The following data cover 21 crystals that contain silicon. For each, the table gives the minimum direct gap and mean nearest-neighbour distance, calculated with r2SCAN in VASP.

| crystal | structure | minimum direct gap (eV) | mean nearest-neighbour distance (Å) |
|---|---|---|---|
| Si5Ge5Sn2 | Cm | 0.3 | 2.4437 |
| Si3Ge4Sn | Amm2 | 0.3 | 2.4259 |
| Si5Sn | P2_1/m | 0.5 | 2.3839 |
| AlSiP | R3m | 2.3 | 2.3352 |
| Si8Ge7C | C2 | 0.7 | 2.2416 |
| Si14GeC | P-4m2 | 0.3 | 2.2174 |
| SiSn6O8 | F-43m | 2.0 | 1.9413 |
| Hf3Si3N8 | Imm2 | 2.5 | 1.8660 |
| SiGe2C3 | P3m1 | 2.5 | 1.8157 |
| ZrSi2GeO8 | Cm | 4.8 | 1.8030 |
| TiSi2GeO8 | Imm2 | 2.3 | 1.7901 |
| Al2SiO5 | C2/c | 6.9 | 1.7792 |
| HfSiO4 | P321 | 5.1 | 1.7446 |
| MgSiO3 | Cm | 2.1 | 1.7344 |
| SiGeSnO6 | P2 | 3.6 | 1.6857 |
| HfSi2PbO8 | P3 | 2.3 | 1.6776 |
| SiGeO4 | P6_3mc | 5.1 | 1.6223 |
| Si3GeO8 | P3 | 5.5 | 1.6181 |
| SiO2 | Cc | 6.3 | 1.6077 |
| Si2CO6 | C222 | 6.8 | 1.4771 |
| Si3C2O10 | C2 | 6.9 | 1.4765 |

The largest mean nearest-neighbour distance in the table belongs to Si5Ge5Sn2 (2.4437 Å). The smallest mean nearest-neighbour distance belongs to Si3C2O10 (1.4765 Å). The mean nearest-neighbour distance and the minimum direct gap tend to run in opposite directions here. Where the mean nearest-neighbour distance is larger, the minimum direct gap is mostly smaller.

Compare ZrSi2GeO8 with HfSi2PbO8: the mean nearest-neighbour distance of ZrSi2GeO8 is larger (1.8030 Å against 1.6776 Å), while its minimum direct gap is larger (4.8 eV against 2.3 eV). This runs against the tendency. Although the mean nearest-neighbour distance of TiSi2GeO8 (1.7901 Å) is close to that of Al2SiO5 (1.7792 Å), their minimum direct gaps are well apart, at 2.3 eV and 6.9 eV.